The table lists mean nearest-neighbour distance, surface energy and work function for 16 films that contain aluminium. We compute all values with r2SCAN in the unnamed plane-wave code.

```
crystal        crystal structure    film  mean nearest-neighbour distance (Å)  surface energy (J/m²)  work function (eV)
Th2Al(101)                I4/mcm  13.5 Å                               3.0654                   1.30               3.139
BaAl4(100)                I4/mmm  11.3 Å                               2.8517                   0.84               3.474
AlAg8(001)                I4/mmm   6.1 Å                               2.8208                   1.03               4.314
Al5Ag(001)                  P2/m  20.8 Å                               2.8095                   0.90               4.048
LiAl3(111)            Cu3Au type  14.0 Å                               2.7879                   0.83               3.909
Ti2AlGa(110)                Pmmm   9.3 Å                               2.7660                   1.80               4.340
Al4Cu3(100)                 C2/m  17.4 Å                               2.5639                   1.12               4.364
AlCuAg(100)                 I4mm   4.7 Å                               2.5601                   1.43               4.250
Al5CoRu4(110)             P4/mmm   4.2 Å                               2.5020                   2.46               4.701
AlCu(11-20)                 R-3m   5.5 Å                               2.4765                   1.30               4.077
AlCu8(100)                I4/mmm   7.6 Å                               2.4739                   1.77               4.492
AlNi(110)              CsCl type  16.2 Å                               2.4521                   1.77               4.847
AlPd(110)                  P2_13   3.4 Å                               2.4444                   1.75               4.479
AlNiCu2(110)               F-43m   6.0 Å                               2.4350                   1.77               4.897
MnAlCo2(110)             Heusler   9.9 Å                               2.4339                   2.36               4.742
Sr2AlO4(001)              I4/mmm  12.4 Å                               2.0922                   0.67               4.234
```

The table shows the work function mostly running against the mean nearest-neighbour distance: larger mean nearest-neighbour distance, smaller work function. Not every pair follows the pattern. For Al5CoRu4(110) and Sr2AlO4(001), the mean nearest-neighbour distances are 2.5020 Å and 2.0922 Å, so Al5CoRu4(110) has the larger mean nearest-neighbour distance, yet the work functions are 4.701 eV and 4.234 eV, and the work function of Al5CoRu4(110) is the larger one. The mean nearest-neighbour distance spans from 2.0922 Å for Sr2AlO4(001) to 3.0654 Å for Th2Al(101).